**Substitution energy, maximum gap near the Fermi level and distance to the site's neighbours across indium-doped crystals, calculated values**

The substitution energy, maximum gap near the Fermi level and distance to the site's neighbours of 11 indium-doped crystals are tabulated below. I obtained them from calculations with PBEsol, carried out in the unnamed code.

```
crystal    crystal structure                                                                defect  substitution energy (eV)  max. gap near the Fermi level (eV)  mean distance to neighbours (Å)
Pb3O4                   Pbam                                            In-doped, cell of 28 atoms                    -0.711                                 0.7                            2.211
GaAs                wurtzite                                            In-doped, cell of 36 atoms                     0.376                                 0.3                            2.590
Cd2HgS3                 Imm2  In-doped, −0.75% biaxial strain in the (001) plane, cell of 30 atoms                     0.529                                 0.4                            2.501
GeAsSe                     –                                     In-doped, sheet, cell of 24 atoms                     0.730                                 1.7                            2.628
MgCu2SiS4             Pmn2_1                                            In-doped, cell of 32 atoms                     1.161                                 1.6                            2.437
MgSnAsP           I2_12_12_1                                            In-doped, cell of 40 atoms                     1.302                                 0.7                            2.612
GeO2                P4_12_12                                            In-doped, cell of 24 atoms                     3.528                                 3.0                            2.032
MgZnO2                P4/mmm                                            In-doped, cell of 32 atoms                     4.378                                 1.2                            2.195
MgGeO3                   R-3                                            In-doped, cell of 40 atoms                     4.935                                 3.2                            2.201
Si3Ge3N8                  Pm                                            In-doped, cell of 28 atoms                     5.412                                 2.6                            2.026
Si2N2O                Cmc2_1                                            In-doped, cell of 40 atoms                     6.114                                 4.3                            2.043
```

I see a tendency for the distance to the site's neighbours to run against the substitution energy: where the substitution energy is higher, the distance to the site's neighbours is mostly smaller. One exception is In-doped MgSnAsP: its substitution energy is higher than that of In-doped Pb3O4 (1.302 eV against -0.711 eV), yet its distance to the site's neighbours is larger (2.612 Å against 2.211 Å).

In-doped GeAsSe and In-doped GaAs do not follow the tendency either. With 0.730 eV against 0.376 eV, In-doped GeAsSe has the higher substitution energy, but its distance to the site's neighbours is larger, at 2.628 Å compared with 2.590 Å for In-doped GaAs. The 3 crystals that contain arsenic have a mean distance to the site's neighbours of 2.610 Å. For the others the mean is 2.206 Å. Of all entries, In-doped GeAsSe shows the largest distance to the site's neighbours (2.628 Å), while In-doped Si3Ge3N8 shows the smallest distance to the site's neighbours (2.026 Å).

The defects are neutral, and their energies are for atoms exchanged with the pure elements.